**Crystals that contain platinum: mean nearest-neighbour distance, formation energy and density of states near the Fermi level**

We report calculated mean nearest-neighbour distance, formation energy and density of states near the Fermi level for 9 crystals that contain platinum. Calculations used LDA in SIESTA.

| crystal | structure | mean nearest-neighbour distance (Å) | formation energy (eV/atom) | DOS within 0.2 eV of the Fermi level (states/eV per atom) |
|---|---|---|---|---|
| CoPdPt2Si4 | Pm | 2.3433 | -0.70 | 0.260 |
| PdPtS4 | P2/m | 2.3721 | -0.57 | 0.246 |
| PtSi | Pnma | 2.4187 | -0.71 | 0.223 |
| Pt3TeSe4S | Cm | 2.4903 | -0.37 | 0.233 |
| CoPt | CsCl type | 2.5487 | 0.13 | 1.893 |
| Zn3Pt3Si2 | Pmmm | 2.6132 | -0.40 | 0.281 |
| Li3PtSn4 | P2/m | 2.6500 | -0.28 | 0.373 |
| Ag3PtSn4 | P2/m | 2.7440 | -0.10 | 0.360 |
| TaPt | P4/mmm | 2.7668 | -0.69 | 0.545 |

Among the listed crystals, density of states near the Fermi level is highest for CoPt (1.893 states/eV per atom) and lowest for PtSi (0.223 states/eV per atom). The data show a general trend of mean nearest-neighbour distance rising with density of states near the Fermi level.

CoPt deviates from this trend: its density of states near the Fermi level (1.893 states/eV per atom) exceeds that of Ag3PtSn4 (0.360 states/eV per atom), yet its mean nearest-neighbour distance (2.5487 Å) is smaller than that of Ag3PtSn4 (2.7440 Å). A second exception is CoPdPt2Si4 against PtSi: the density of states near the Fermi level of CoPdPt2Si4 is higher (0.260 states/eV per atom against 0.223 states/eV per atom), yet its mean nearest-neighbour distance is smaller (2.3433 Å against 2.4187 Å).